Here you will find calculated values of the minimum direct gaps for 14 crystals of space group P3m1. The calculations were done with MS2 in VASP. Structural relaxation was done beforehand with PBEsol, and the values here were calculated on those structures. The mean atomic mass depends only on the formula and is listed for reference, not as a calculated result.

| crystal | minimum direct gap (eV) | mean atomic mass (u) |
|---|---|---|
| AlBN2 | 5.4 | 16.45 |
| AlGaIn2N4 | 0.5 | 47.80 |
| AlInSbP | 0.5 | 73.63 |
| Sr3GeS | 0.9 | 73.51 |
| InAlSb2 | 0.8 | 96.33 |
| MgHgTeSe | 0.2 | 107.87 |
| LiAlO2 | 2.4 | 16.48 |
| Al2AsP | 2.6 | 39.96 |
| SiGe | 1.2 | 50.36 |
| AlIn2SbAs2 | 0.3 | 88.04 |
| LaYO3 | 4.7 | 55.16 |
| CdZnS2 | 1.7 | 60.48 |
| Zn4CdS5 | 1.9 | 53.42 |
| GaBP2 | 1.6 | 35.62 |

Of all crystals in the table, AlBN2 has the largest minimum direct gap (5.4 eV) and MgHgTeSe the smallest (0.2 eV). There is a tendency, with some exceptions, for the minimum direct gap to be smaller in crystals where the mean atomic mass is higher. LaYO3 and GaBP2 go against this tendency. The mean atomic mass of LaYO3 (55.16 u) is higher than that of GaBP2 (35.62 u), yet its minimum direct gap (4.7 eV) is larger than the minimum direct gap of GaBP2 (1.6 eV). CdZnS2 and AlGaIn2N4 also go against the tendency. Of the two, CdZnS2 has the higher mean atomic mass (60.48 u versus 47.80 u), and still its minimum direct gap is larger, with 1.7 eV for CdZnS2 against 0.5 eV for AlGaIn2N4. Although AlBN2 and LiAlO2 are almost equal in mean atomic mass (16.45 u against 16.48 u), the minimum direct gap of AlBN2 is 5.4 eV and that of LiAlO2 is 2.4 eV. The mean minimum direct gap is 0.5 eV for the 4 crystals that contain indium and 2.3 eV for all the others.